Calculations with PBEsol in VASP 6.6.1 provided the formation energy and mean nearest-neighbour distance of 10 crystals that contain aluminium, which are summarized in the table below. The mean atomic mass listed in the table is not a calculated result. It follows directly from the chemical formula.

```
crystal	structure	mean atomic mass (u)	formation energy (eV/atom)	mean nearest-neighbour distance (Å)
KNa2AlF6	Fm-3m	22.60	-3.006	2.107
ScAlSiO	R-3m	29.01	-1.458	2.109
AlIn5B2P8	Pm	54.41	-0.061	2.251
LiAlSe2	I-42d	47.97	-1.059	2.432
TiAl3Ni3Mo	R3m	50.11	-0.370	2.462
Al7Sb2As4P	R3m	54.50	-0.320	2.471
AlGa2In3As6	P1	80.03	-0.262	2.495
TiNbAl3Co3	P-4m2	49.81	-0.277	2.606
Nb6AlPt	P-4m2	97.44	-0.334	2.623
Ti2TaAl5	Pmm2	51.45	-0.357	2.736
```

Among these crystals, AlIn5B2P8 has the highest formation energy (-0.061 eV/atom), while KNa2AlF6 has the lowest (-3.006 eV/atom). When the crystals are compared pairwise, the one with the higher mean atomic mass mostly has the higher formation energy too. Against this trend, Nb6AlPt has a higher mean atomic mass than AlIn5B2P8 (97.44 u versus 54.41 u), and still the formation energy of Nb6AlPt is lower: -0.334 eV/atom against -0.061 eV/atom. The comparison of Ti2TaAl5 with TiNbAl3Co3 also runs against the tendency. Although the mean atomic mass of Ti2TaAl5 is higher (51.45 u against 49.81 u), its formation energy of -0.357 eV/atom is lower than the -0.277 eV/atom found for TiNbAl3Co3.